## Crystals of space group R-3c that contain oxygen: minimum direct gaps

We calculated the minimum direct gaps of 11 crystals of space group R-3c that contain oxygen with RPBE, using SIESTA. The table shows the results. The crystal structures had been relaxed with PBEsol before these calculations. The mean atomic mass is taken from the formula, so it is not an output of the calculations.

```
crystal  minimum direct gap (eV)  mean atomic mass (u)
MgCO3                       5.70                    17
Al2O3                       6.18                    20
ZnCO3                       5.05                    25
LiAsO3                      2.58                    26
LiNbO3                      2.66                    30
YAlO3                       5.21                    33
CdCO3                       4.11                    34
Ga2O3                       3.10                    37
LaGaO3                      3.96                    51
TaCuO3                      0.86                    58
Cs6Cl4O                     2.54                    87
```

The largest minimum direct gap belongs to Al2O3, at 6.18 eV, while TaCuO3 has the smallest, at 0.86 eV. Crystals with a larger minimum direct gap mostly have a lower mean atomic mass. CdCO3 goes against this tendency: its minimum direct gap is larger than that of LiAsO3 (4.11 eV against 2.58 eV), yet its mean atomic mass is higher (34 u against 26 u). Likewise, LaGaO3 has a larger minimum direct gap than LiNbO3 (3.96 eV and 2.66 eV), while its mean atomic mass is higher, with 51 u compared with 30 u.